For 9 crystals that contain oxygen, the maximum atomic spin moment and band gap on the k-point mesh were determined by calculation. The method was r2SCAN and the code was VASP 6.6.1. Prior to these calculations, all structures were relaxed using PBE+U. Gaps under 0.1 eV are given as zero. The column for mean atomic mass is taken from the formula and is not a result of the calculations.

\begin{tabular}{lrrrr}
\hline
crystal & structure & mean atomic mass (u) & max. spin moment of an atom (μB) & gap on the k-point mesh (eV) \\
\hline
Sr3V4CdO12 & P4/mmm & 38.55 & 0.7 & 0.00 \\
Ca2VCu2O5 & Cmmm & 33.82 & 1.3 & 0.00 \\
CoNi6O8 & I4/mmm & 35.94 & 1.6 & 0.00 \\
Li2Cr3NiO8 & R-3m & 25.47 & 2.3 & 0.00 \\
Mg2CrPO6 & Cmcm & 22.76 & 2.9 & 0.26 \\
Ca2ZrVO6 & P-1 & 31.83 & 1.0 & 0.42 \\
Ba3Co2O6 & I4/mmm & 56.90 & 2.8 & 0.77 \\
K3Nb3Co2O12 & P-62m & 35.29 & 2.8 & 1.55 \\
SrLaFe3O7 & Cmm2 & 42.17 & 3.9 & 1.91 \\
\hline
\end{tabular}

On the whole, the data show a positive tendency, with a larger band gap on the k-point mesh mostly found alongside a larger maximum atomic spin moment. Comparing Li2Cr3NiO8 with Ca2ZrVO6 illustrates a departure from the trend. With a maximum atomic spin moment of 2.3 μB against 1.0 μB, Li2Cr3NiO8 might be expected to follow the pattern, yet its band gap on the k-point mesh of 0.00 eV is smaller than the 0.42 eV found for Ca2ZrVO6.